Table of defect formation energy and outward shift of the neighbours for point defects in crystals that contain tin

We calculated the defect formation energy and outward shift of the neighbours of 16 point defects in crystals that contain tin. The method was PBE. The program was VASP. The results are collected in the table below.

| crystal | crystal structure | defect | defect formation energy (eV) | mean outward shift of neighbours (Å) |
|---|---|---|---|---|
| HfSn3O8 | Pmmm | Sn vacancy (site 3 of 3), cell of 23 atoms | 11.58 | 0.126 |
| CdSnO3 | C2/m | Sn vacancy, cell of 29 atoms | 9.96 | 0.211 |
| Ge5SnN8 | F-43m | Ge-on-N antisite (next to 3 Ge and 1 Sn), cell of 28 atoms | 6.37 | 0.250 |
| GeSn3O8 | P2/m | O vacancy (site 2 of 4), cell of 23 atoms | 3.86 | -0.020 |
| Si4Sn | Cm | Sn vacancy (site 1 of 2), cell of 29 atoms | 3.43 | -0.365 |
| Cu2ZnSnS4 | I-4 | Sn vacancy, cell of 31 atoms | 3.07 | -0.044 |
| SnPb3S4 | P4/mmm | S-on-Sn antisite, cell of 32 atoms | 2.96 | 0.284 |
| Si4GeSnN8 | Pm | N vacancy (site 3 of 8), cell of 27 atoms | 2.63 | 0.035 |
| Ge4SnTe4S | R3m | Te vacancy (site 1 of 4), cell of 29 atoms | 1.82 | 0.133 |
| Hf10CuSn7 | P-31m | Sn-on-Hf antisite (14-fold site), cell of 36 atoms | 1.29 | 0.023 |
| CdSnTe2 | Cmmm | Cd-on-Te antisite (site 2 of 4), cell of 24 atoms | 1.23 | 0.016 |
| SnPb2SeS2 | P3m1 | Pb vacancy (next to 6 S), +1% biaxial strain in the (0001) plane, cell of 23 atoms | 1.20 | 0.247 |
| Ni3Sn | P6_3/mmc | Ni vacancy, cell of 23 atoms | 0.81 | -0.015 |
| Pt2SnTe6 | P-3m1 | Pt-on-Te antisite (site 2 of 3), cell of 36 atoms | 0.47 | -0.292 |
| InPdSn | P3m1 | Sn-on-In antisite, cell of 27 atoms | -0.04 | -0.016 |
| WSn3S8 | R-3m | S vacancy (next to 3 Sn), cell of 23 atoms | -0.68 | 0.043 |

Which crystal has the highest defect formation energy? The answer is the Sn vacancy in HfSn3O8, with 11.58 eV. The lowest defect formation energy is found for the S vacancy in WSn3S8, with -0.68 eV. The outward shift of the neighbours and the defect formation energy do not follow each other in any clear way. Knowing one does not tell you the other in this table. Take the 3 crystals that contain oxygen. Their defect formation energy averages 8.47 eV. The other crystals average 1.89 eV. The outward shift of the neighbours hardly differs between the Ge-on-N antisite in Ge5SnN8 (0.250 Å) and the Pb vacancy in SnPb2SeS2 (0.247 Å). The defect formation energy differs clearly: 6.37 eV for the Ge-on-N antisite in Ge5SnN8, 1.20 eV for the Pb vacancy in SnPb2SeS2.

The defects are neutral. Their energies refer to exchanging atoms with the pure elements.